This table contains calculated values of maximum atomic spin moment and maximum gap near the Fermi level for 9 arsenic-doped crystals. All calculations were done in the unnamed plane-wave code using HSE06. The calculations used crystal structures relaxed with r2SCAN.

```
crystal     crystal structure                      defect  max. spin moment of an atom (μB)  max. gap near the Fermi level (eV)
ZnCu2SiS4              Pmn2_1  As-doped, cell of 32 atoms                             0.228                               1.479
Ga2Ag2Te3S                 C2  As-doped, cell of 32 atoms                             0.304                               0.707
CsAgC2               P4_2/mmc  As-doped, cell of 32 atoms                             0.326                               1.954
Li2Se            antifluorite  As-doped, cell of 48 atoms                             0.327                               2.983
Ta2O5                    Cmmm  As-doped, cell of 28 atoms                             0.383                               1.348
Mg2ZnCd2S5               Imm2  As-doped, cell of 30 atoms                             0.389                               1.292
SrTiO3                 I4/mcm  As-doped, cell of 40 atoms                             0.424                               0.979
TiO2                     Pnma  As-doped, cell of 24 atoms                             0.428                               0.823
MnCN2                    R-3m  As-doped, cell of 32 atoms                             4.460                               2.506
```

No clear relation between the maximum atomic spin moment and the maximum gap near the Fermi level can be seen in this table.